Band gaps of crystals that contain germanium

For 9 crystals that contain germanium I computed band gaps at the PBE0@PBE level in GPAW. The table gives the values. Before these calculations, I had relaxed the crystal structures with PBE. The mean atomic mass is given by the formula and was not part of the calculations.

| crystal | structure | mean atomic mass (u) | band gap (eV) |
|---|---|---|---|
| GeSe2 | I-42d | 77 | 3.16 |
| Ge2CSO | Cc | 41 | 3.21 |
| Zr3GeO8 | Immm | 40 | 4.61 |
| CsGeI3 | P4/mbm | 117 | 1.79 |
| Si2GeSnO8 | Pmmm | 31 | 4.41 |
| Si4GeSnN8 | Pm | 30 | 4.80 |
| GeC | R-3m | 42 | 1.74 |
| GePbI4 | C2/m | 131 | 2.52 |
| GeSn2N4 | Pm | 52 | 1.95 |

In most cases a higher mean atomic mass goes along with a smaller band gap. GePbI4 and GeC are an exception. GePbI4 has the higher mean atomic mass (131 u against 42 u). Yet its band gap is larger, at 2.52 eV against 1.74 eV.